Values of effective electron mass, volume per atom and density across crystals of three elements

This table holds the effective electron mass, volume per atom and density for 7 crystals of three elements. None of it is measured: the numbers were computed with PBE, using CP2K. We list the mean atomic mass for reference only, since it comes from the formula and not from the calculations.

| crystal | structure | electron mass (mₑ) | mean atomic mass (u) | volume per atom (Å³) | density (g/cm³) |
|---|---|---|---|---|---|
| Al7As3P4 | R3m | 0.33 | 38 | 22.030 | 2.89 |
| Mg3Te2S | I-4m2 | 0.18 | 60 | 30.915 | 3.22 |
| AlGaS3 | Cm | 0.20 | 39 | 19.535 | 3.28 |
| MgZnTe2 | P-4m2 | 0.10 | 86 | 32.327 | 4.43 |
| SrTiO3 | I4/mcm | 0.58 | 37 | 12.303 | 4.95 |
| WMoO6 | Amm2 | 0.46 | 47 | 14.416 | 5.41 |
| Lu3AlO6 | Cm | 0.40 | 65 | 14.004 | 7.68 |

Of all the entries, MgZnTe2 has the largest volume per atom, at 32.327 Å³, and SrTiO3 has the smallest, at 12.303 Å³. There is a rough trend in the table: a larger volume per atom mostly comes with a smaller effective electron mass. An exception to watch for is Al7As3P4. Its volume per atom of 22.030 Å³ is above the 19.535 Å³ of AlGaS3, and still its effective electron mass (0.33 mₑ) is larger than that of AlGaS3 (0.20 mₑ). If we take only the 3 crystals that contain oxygen, the volume per atom averages 13.574 Å³. Over the remaining crystals it averages 26.202 Å³.